# Computed maximum shift of a host atom and defect formation energy of selected point defects in crystals that contain nitrogen

This table collects calculated maximum shift of a host atom and defect formation energy for 10 point defects in crystals that contain nitrogen. The calculations were carried out in UPET with PET-OMat-S.

```
crystal    crystal structure                                                     defect  max. shift of a host atom (Å)  defect formation energy (eV)
ZrTiN2                 P-6m2                           N interstitial, cell of 37 atoms                          0.651                          2.84
AlInBN3                   Cm           B-on-Al antisite (site 2 of 2), cell of 36 atoms                          0.293                          1.25
AlGaIn2N4                 Pm  N vacancy (next to 1 Al, 2 Ga and 1 In), cell of 31 atoms                          0.267                          2.45
Sn3N4                  Fd-3m                                N vacancy, cell of 27 atoms                          0.187                          1.25
HfNbCrN3                P3m1                               Hf vacancy, cell of 23 atoms                          0.135                          2.41
Si3Ge3N8                  R3                        Ge-on-Si antisite, cell of 28 atoms                          0.101                          2.29
ScInN2                  P3m1                  N vacancy (site 4 of 6), cell of 35 atoms                          0.094                          3.74
TaWMoN3                 P3m1         N vacancy (next to 3 Ta and 3 W), cell of 23 atoms                          0.069                          1.93
AlN                 wurtzite                           H interstitial, cell of 49 atoms                          0.058                          2.79
TiMo3CN3                P3m1          Ti-on-Mo antisite (site 3 of 3), cell of 32 atoms                          0.017                         −1.74
```

The N vacancy in ScInN2 comes out with the highest defect formation energy in the table, 3.74 eV, whilst the Ti-on-Mo antisite in TiMo3CN3 has the lowest defect formation energy, −1.74 eV. I could not find a clear connection between the defect formation energy and the maximum shift of a host atom in these results. Although the defect formation energy of the N interstitial in ZrTiN2 (2.84 eV) is very close to that of the H interstitial in AlN (2.79 eV), the maximum shift of a host atom is quite different: 0.651 Å against 0.058 Å.

Only neutral defects are considered, and their energies assume that atoms are exchanged with the pure elements.